Below are 9 films with (001) faces. Their minimum direct gap, electron affinity, mean nearest-neighbour distance and ionisation energy were computed at the PBEsol level with GPAW 26.7.0.

| crystal | crystal structure | film | minimum direct gap (eV) | electron affinity (eV) | mean nearest-neighbour distance (Å) | ionisation energy (eV) |
|---|---|---|---|---|---|---|
| PbSe(001) | rock salt | 12.4 Å | 0.8 | 3.6 | 2.859 | 4.4 |
| NaAgCl2(001) | – | 11 Å, Na at the surface | 3.1 | 3.0 | 2.724 | 4.6 |
| Na3AsS4(001) | I-43m | 14.0 Å | 1.6 | 4.3 | 2.434 | 5.9 |
| CaO(001) | – | 14 Å, Ca at the surface | 3.1 | 1.0 | 2.356 | 4.1 |
| ZnP2(001) | P4_32_12 | 4.6 Å | 1.8 | 3.6 | 2.218 | 5.1 |
| MgO(001) | rock salt | 10.5 Å | 3.7 | 1.6 | 2.102 | 5.3 |
| SnO2(001) | Pbcn | 5.3 Å | 1.0 | 6.4 | 2.000 | 7.4 |
| SrWO4(001) | I4_1/a | 8.9 Å | 4.4 | 2.8 | 1.907 | 7.2 |
| TiO2(001) | rutile | 4.4 Å | 1.5 | 4.0 | 1.867 | 5.4 |

There is a general trend between the mean nearest-neighbour distance and the ionisation energy. It is not strict, but a larger mean nearest-neighbour distance mostly means a lower ionisation energy. An example against the trend is NaAgCl2(001) compared with CaO(001). With 2.724 Å against 2.356 Å, NaAgCl2(001) has the larger mean nearest-neighbour distance. Its ionisation energy, however, is higher: 4.6 eV against 4.1 eV.